### Crystals that contain iridium: mean nearest-neighbour distance, elastic constant C12, elastic constant C11 and density

For 15 crystals that contain iridium, mean nearest-neighbour distance, elastic constant C12, elastic constant C11 and density were calculated with MACE-MPA-0, using MACE. The results are collected below.

| crystal | mean nearest-neighbour distance (Å) | C12 (GPa) | C11 (GPa) | density (g/cm³) |
|---|---|---|---|---|
| Rb4CuIrC4 (P-3m1) | 2.16 | 15.90 | 40.7 | 4.10 |
| AlIr2W (Heusler) | 2.68 | 350.26 | 92.1 | 16.67 |
| Ti4Au3Ir (P4/mmm) | 2.75 | 169.17 | 138.8 | 12.11 |
| Li2FeIrO4 (R-3m) | 2.10 | 83.11 | 143.5 | 6.77 |
| Ti4Cu3Ir (P4/mmm) | 2.67 | 142.33 | 144.9 | 8.15 |
| LiAlIr4O8 (F-43m) | 1.96 | 116.16 | 180.6 | 9.95 |
| Nb4Cu3Ir (P4/mmm) | 2.78 | 158.31 | 253.1 | 10.22 |
| Co2IrSi6 (P-3m1) | 2.32 | 142.89 | 255.0 | 6.38 |
| Cu2AgIr (P4/mmm) | 2.64 | 46.47 | 279.1 | 12.66 |
| Al2Ir (P4/mmm) | 2.55 | 71.91 | 308.2 | 8.01 |
| Pt3Ir5Si4 (P3m1) | 2.43 | 204.69 | 348.9 | 15.31 |
| Co4Ir (I4/mmm) | 2.50 | 96.42 | 405.5 | 12.05 |
| NbIr (P4/mmm) | 2.82 | 142.91 | 432.9 | 14.60 |
| ScTaIr6B (F-43m) | 2.24 | 222.02 | 514.1 | 17.87 |
| PtIr3 (Cu3Au type) | 2.74 | 281.99 | 565.5 | 21.97 |

- A higher elastic constant C12 tends to come with a higher density.
- The trend does not always hold. Co2IrSi6 has a higher elastic constant C12 than Cu2AgIr (142.89 GPa against 46.47 GPa), yet its density is lower: 6.38 g/cm³ compared with 12.66 g/cm³.
- Co2IrSi6 and NbIr nearly match in elastic constant C12 (142.89 GPa and 142.91 GPa), whereas their densities stand clearly apart at 6.38 g/cm³ and 14.60 g/cm³.
- The highest elastic constant C12 belongs to AlIr2W with 350.26 GPa, the lowest elastic constant C12 to Rb4CuIrC4 with 15.90 GPa.

Some of these crystals exist only on paper. Calculations like these cannot tell whether each of them can be made.